**Computed density of states near the Fermi level and surface energy for films that contain titanium**

I calculated the density of states near the Fermi level and surface energy of 7 films that contain titanium with r2SCAN+D3(BJ)-ATM in the unnamed code, and the table below lists the results.

| crystal | crystal structure | film | DOS within 0.2 eV of the Fermi level (states/eV per atom) | surface energy (J/m²) |
|---|---|---|---|---|
| TiIrO4(100) | Cmmm | 6.4 Å | 0.48 | 1.471 |
| TiAl2Ag(110) | P4/mmm | 4.1 Å | 0.68 | 1.600 |
| Ti3MoSi2C6(100) | C2 | 14.5 Å | 0.29 | 1.710 |
| ZrTiC2(110) | P4/mmm | 15.9 Å | 0.14 | 1.792 |
| TiGe2(100) | Fddd | 6.2 Å | 0.75 | 1.864 |
| HfTiN2(001) | Pmmn | 5.3 Å | 0.34 | 2.670 |
| Ti2CN(11-20) | R-3m | 9.0 Å | 0.45 | 3.748 |

The surface energy of Ti2CN(11-20), 3.748 J/m², is the highest surface energy here, while that of TiIrO4(100), 1.471 J/m², is the lowest surface energy. I checked whether the surface energy tracks the density of states near the Fermi level, and in this set it does not in any clear way.